Calculated maximum atomic spin moments of crystals that contain oxygen

For this report I calculated the maximum atomic spin moments of 7 crystals that contain oxygen, using LDA in Quantum ESPRESSO 7.5, and the results are gathered in the table below. The crystal structures had already been relaxed with PBE before these calculations were done. It should be said that the mean atomic mass is taken from the formula and is not an output of the calculations.

```
crystal             max. spin moment of an atom (μB)  mean atomic mass (u)
TiIrO3 (R3c)                                   0.000                    58
Zr2HfMoO8 (P-4m2)                              0.001                    49
GaCuO2 (P3m1)                                  0.035                    41
NbRuPb2O6 (P4/mcc)                             0.373                    70
MgNi2O4 (spinel)                               0.725                    29
ZnCr2O4 (spinel)                               2.433                    33
Mg2Zn2CoO5 (Imm2)                              2.483                    32
```

The data suggest that the mean atomic mass tends to decrease as the maximum atomic spin moment increases, even if not every crystal follows this. NbRuPb2O6 and Zr2HfMoO8 are a case where the tendency fails, since NbRuPb2O6 has the larger maximum atomic spin moment (0.373 μB compared with 0.001 μB) but a mean atomic mass that is higher (70 u compared with 49 u).